The longitudinal speed of sound and mean nearest-neighbour distance of crystals that contain germanium

Calculated with PET-OMat-S in UPET, the longitudinal speed of sound and mean nearest-neighbour distance of 11 crystals that contain germanium are set out below.

```
crystal      structure  longitudinal speed of sound (km/s)  mean nearest-neighbour distance (Å)
GeC3             P-4m2                              10.065                                 1.73
Si3Ge2SnN8          Pm                               7.611                                 1.79
Si6GeC7          I-4m2                              11.002                                 1.90
SiGe5SnC5           Pm                               6.234                                 1.95
Al8Ge3C3          C2/m                               6.130                                 2.12
Li2GeSe3          Imm2                               3.402                                 2.42
ZrFe2Ge2        I4/mmm                               5.353                                 2.45
Si3Ge3Sn2           Cm                               4.857                                 2.49
Pt3SiGe           Cmcm                               4.167                                 2.50
Hf3Co3SiGe2        P-6                               5.008                                 2.52
WGe            WC type                               4.821                                 2.61
```

The mean nearest-neighbour distance ranges from 1.73 Å for GeC3 to 2.61 Å for WGe. There is a general tendency for a larger mean nearest-neighbour distance to be accompanied by a lower longitudinal speed of sound. One departure from the tendency involves Hf3Co3SiGe2 and Li2GeSe3. Although Hf3Co3SiGe2 has the larger mean nearest-neighbour distance of the two, at 2.52 Å against 2.42 Å, its longitudinal speed of sound of 5.008 km/s is higher than the 3.402 km/s of Li2GeSe3.